# Change in volume per atom and distance to the site's neighbours of point defects in crystals that contain niobium

Using PBE+D3(BJ) in GPAW, we computed the change in volume per atom and distance to the site's neighbours of 15 point defects in crystals that contain niobium. The table summarizes what came out.

| crystal | crystal structure | defect | change in volume (%) | mean distance to neighbours (Å) |
|---|---|---|---|---|
| NbMoS4 | P-6m2 | 25% Bi | 7.95 | 2.9955 |
| NbWSe2S2 | P-6m2 | 12.5% Sb | 1.91 | 2.8974 |
| TaNbSe2S2 | P3m1 | 25% Br | 1.11 | 2.6483 |
| Ta3NbS8 | Pmm2 | Cl-doped, cell of 24 atoms | 1.03 | 2.5565 |
| NbCl4 | C2/m | Br-doped, cell of 30 atoms | 0.99 | 2.6653 |
| Nb2Mo2Se3S5 | P3m1 | 16.7% Sb | 0.41 | 2.9952 |
| NbS2 | R3m | 4.17% Cl | 0.39 | 2.5535 |
| NbSeS | P-6m2 | Ta-doped, cell of 24 atoms | 0.13 | 2.4748 |
| NbMoSe4 | P-3m1 | 25% Ta | 0.10 | 2.5802 |
| NbWSeS3 | P3m1 | 8.33% Br | 0.01 | 2.5977 |
| NbWS4 | P-6m2 | Mo-doped, cell of 24 atoms | -0.04 | 2.4212 |
| NbWTe2Se2 | P3m1 | As-doped, cell of 24 atoms | -0.16 | 2.5451 |
| ZrHfNbS6 | Cm | 16.7% P | -0.37 | 2.5213 |
| NbW2MoSe8 | Pmm2 | S-doped, cell of 24 atoms | -0.69 | 2.4159 |
| Nb2W2Se5S3 | P3m1 | 20% Cl | -1.47 | 2.5185 |

Of the crystals listed, NbMoS4 with 25% Bi has the largest distance to the site's neighbours (2.9955 Å) and S-doped NbW2MoSe8 has the smallest distance to the site's neighbours (2.4159 Å). The table shows a positive tendency between distance to the site's neighbours and change in volume per atom. A larger distance to the site's neighbours mostly comes with a larger change in volume per atom. A counterexample: Nb2Mo2Se3S5 with 16.7% Sb (distance to the site's neighbours 2.9952 Å, change in volume per atom 0.41 %) and TaNbSe2S2 with 25% Br (distance to the site's neighbours 2.6483 Å, change in volume per atom 1.11 %). The distance to the site's neighbours of Nb2Mo2Se3S5 with 16.7% Sb is larger, yet its change in volume per atom is smaller. The mean distance to the site's neighbours is 2.7467 Å among the 4 crystals that contain molybdenum and 2.5818 Å among those that do not.